## Table of density of states near the Fermi level and net spin moment per atom for crystals that contain arsenic

Listed here are 6 crystals that contain arsenic and their density of states near the Fermi level and net spin moment per atom, each value calculated by VASP with r2SCAN+rVV10. Geometries come from an earlier relaxation with PBE+D3(BJ).

| crystal | structure | DOS within 0.2 eV of the Fermi level (states/eV per atom) | net moment per atom (μB) |
|---|---|---|---|
| VSbAs2I2 | P-6m2 | 0.523 | 0.17 |
| NbFeAs2Cl2 | P-6m2 | 0.547 | 0.35 |
| VBiAs2Cl2 | Pm | 0.216 | 0.33 |
| VAsBr | P3m1 | 0.475 | 0.34 |
| VAsSe4 | P-6m2 | 0.219 | 0.17 |
| VBiAs2Cl2 | P-6m2 | 0.673 | 0.16 |

Density of states near the Fermi level spans from 0.216 states/eV per atom for VBiAs2Cl2 (Pm) to 0.673 states/eV per atom for VBiAs2Cl2 (P-6m2). No clear relation between net spin moment per atom and density of states near the Fermi level shows in this table.